The band gaps of 8 crystals of space group I4/mcm, calculated at the r2SCAN level with VASP, are listed in the table. The geometries used here were obtained from an earlier relaxation with PBEsol. Unlike the other quantities, the mean atomic mass is fixed by the chemical formula and requires no calculation.

| crystal | mean atomic mass (u) | band gap (eV) |
|---|---|---|
| RhPb2 | 172.44 | 0.00 |
| InP | 72.90 | 0.00 |
| Mo5SiB2 | 66.18 | 0.00 |
| AlBiO3 | 56.79 | 2.04 |
| LaAlO3 | 42.78 | 4.08 |
| Ni2B | 42.73 | 0.00 |
| YAlO3 | 32.78 | 4.26 |
| ScAlO3 | 23.99 | 3.19 |

A larger band gap is generally accompanied by a lower mean atomic mass, although the trend is not strict. An exception is provided by AlBiO3 and Ni2B: AlBiO3 has the larger band gap (2.04 eV against 0.00 eV), yet its mean atomic mass is higher (56.79 u against 42.73 u). The band gap neither rises nor falls consistently in the series ScAlO3 3.19 eV, YAlO3 4.26 eV, LaAlO3 4.08 eV, which differs only in one element taken from successive periods of the same group. The mean band gap is 3.39 eV for the 4 members that contain oxygen and 0.00 eV for the remainder of the set.